A table of outward shift of the neighbours and maximum gap near the Fermi level for point defects in crystals that contain oxygen

Below you will find 17 point defects in crystals that contain oxygen. Their outward shift of the neighbours and maximum gap near the Fermi level were calculated with r2SCAN, and VASP 6.6.1 was the program used.

| crystal | crystal structure | defect | mean outward shift of neighbours (Å) | max. gap near the Fermi level (eV) |
|---|---|---|---|---|
| MnRh2O4 | spinel | Rh vacancy, cell of 27 atoms | 0.18 | 0.563 |
| LaYAl2O6 | Imm2 | Al vacancy, cell of 39 atoms | 0.12 | 4.310 |
| MgCO3 | R-3c | Mg vacancy, cell of 39 atoms | 0.12 | 5.605 |
| Si3GeO8 | C2 | Ge-on-Si antisite (site 1 of 2), cell of 24 atoms | 0.12 | 5.178 |
| Li3AlGa2O6 | C2/m | Ga-on-Li antisite (site 2 of 2), cell of 36 atoms | 0.11 | 3.488 |
| LiNbO3 | R3c | Li vacancy, cell of 39 atoms | 0.11 | 3.707 |
| HfVO4 | Pmn2_1 | Hf-on-V antisite, cell of 24 atoms | 0.09 | 0.723 |
| Ge3SnO8 | P2 | Ge vacancy (site 1 of 3), cell of 23 atoms | 0.08 | 1.502 |
| YNbO4 | P2_1 | O vacancy (site 1 of 4), cell of 23 atoms | 0.08 | 2.960 |
| Li2TaNbO6 | R3 | Li-on-Ta antisite, cell of 40 atoms | 0.08 | 2.032 |
| ZrHfO4 | P-4m2 | Zr vacancy, cell of 47 atoms | 0.03 | 3.240 |
| Li6BrClO2 | P4/mmm | Br-on-Cl antisite, cell of 40 atoms | 0.02 | 5.188 |
| HfTiO4 | Pmc2_1 | O vacancy (next to 2 Ti), cell of 23 atoms | −0.05 | 2.779 |
| ZnO | rock salt | O vacancy, cell of 31 atoms | −0.07 | 1.704 |
| Rb3CuO2 | P2_1/c | O vacancy (7-fold site), cell of 23 atoms | −0.08 | 1.219 |
| SiGe3O8 | C2 | Si-on-Ge antisite (site 1 of 2), cell of 24 atoms | −0.12 | 4.678 |
| AlGa2InO6 | R3 | Al-on-In antisite, cell of 40 atoms | −0.17 | 3.393 |

Among these crystals, the Mg vacancy in MgCO3 has the largest maximum gap near the Fermi level (5.605 eV). The smallest value, 0.563 eV, is found for the Rh vacancy in MnRh2O4. A first guess might be that outward shift of the neighbours and maximum gap near the Fermi level go together, but in this table they show no clear relation.